Listed here are the band gap and minimum optical phonon frequency of 8 crystals that contain nitrogen, each value calculated with PBEsol in VASP.

| crystal | band gap (eV) | min. optical phonon at Γ (cm⁻¹) |
|---|---|---|
| K6NCl3 (Fm-3m) | 0.0 | −65.2 |
| Ga2SbN (P-4m2) | 0.0 | 70.3 |
| Ti3N (P6_322) | 0.0 | 130.9 |
| LiAu2N (P4/mmm) | 0.0 | −97.7 |
| CaHfN2 (R-3m) | 0.4 | 140.5 |
| TaVCN (P-6m2) | 0.0 | 211.7 |
| TaVCN (P3m1) | 0.0 | 193.5 |
| YScN2 (P-3m1) | 0.0 | 92.5 |

In this table the highest minimum optical phonon frequency belongs to TaVCN (P-6m2), with 211.7 cm⁻¹, and the lowest minimum optical phonon frequency to LiAu2N, with −97.7 cm⁻¹. Knowing the minimum optical phonon frequency of a crystal in this table tells little about its band gap. Band gaps calculated with PBEsol are usually smaller than measured ones. Negative entries in the frequency column are imaginary frequencies written with a minus sign. They show that the structure as listed is not stable.